For 10 nitrogen vacancies, the maximum shift of a host atom, maximum gap near the Fermi level and outward shift of the neighbours were calculated with r2SCAN using the unnamed code, and the results are collected in the table below.

| crystal | crystal structure | defect | max. shift of a host atom (Å) | max. gap near the Fermi level (eV) | mean outward shift of neighbours (Å) |
|---|---|---|---|---|---|
| Sc3InN4 | I4/mmm | N vacancy (next to 1 In and 5 Sc), cell of 39 atoms | 0.317 | 0.8 | 0.06 |
| AlBN2 | Pmc2_1 | N vacancy (next to 2 Al and 2 B), cell of 63 atoms | 0.271 | 1.8 | 0.01 |
| AlGaIn2N4 | Pm | N vacancy (site 3 of 4), cell of 31 atoms | 0.264 | 2.2 | −0.01 |
| Ga5InN6 | P3m1 | N vacancy (site 2 of 6), cell of 47 atoms | 0.223 | 1.8 | −0.06 |
| GaInN2 | P-4m2 | N vacancy, −0.5% biaxial strain in the (001) plane, cell of 31 atoms | 0.210 | 1.7 | 0.00 |
| Sc2GaIn2N5 | Cm | N vacancy (site 2 of 5), cell of 29 atoms | 0.113 | 1.2 | 0.00 |
| Al5GaN6 | Cm | N vacancy (site 3 of 6), cell of 35 atoms | 0.100 | 2.5 | −0.02 |
| YSc3AlN5 | Cm | N vacancy (next to 4 Sc and 2 Y), cell of 49 atoms | 0.099 | 0.9 | 0.07 |
| YSc2Ga2N5 | R-3m | N vacancy (next to 3 Ga and 3 Sc), cell of 29 atoms | 0.086 | 0.8 | 0.08 |
| Si3N4 | P6_3/m | N vacancy (site 1 of 2), cell of 41 atoms | 0.078 | 2.6 | −0.08 |

Crystals with a larger maximum gap near the Fermi level tend to have a smaller outward shift of the neighbours, although the relation is not strict. The N vacancy in AlBN2 departs from this tendency: its maximum gap near the Fermi level is larger than that of the N vacancy in GaInN2 (1.8 eV against 1.7 eV), yet its outward shift of the neighbours is larger (0.01 Å against 0.00 Å). Separating the 4 crystals that contain scandium from the remainder gives mean values of the outward shift of the neighbours of 0.05 Å and −0.03 Å, respectively. The outward shift of the neighbours ranges from −0.08 Å for the N vacancy in Si3N4 to 0.08 Å for the N vacancy in YSc2Ga2N5.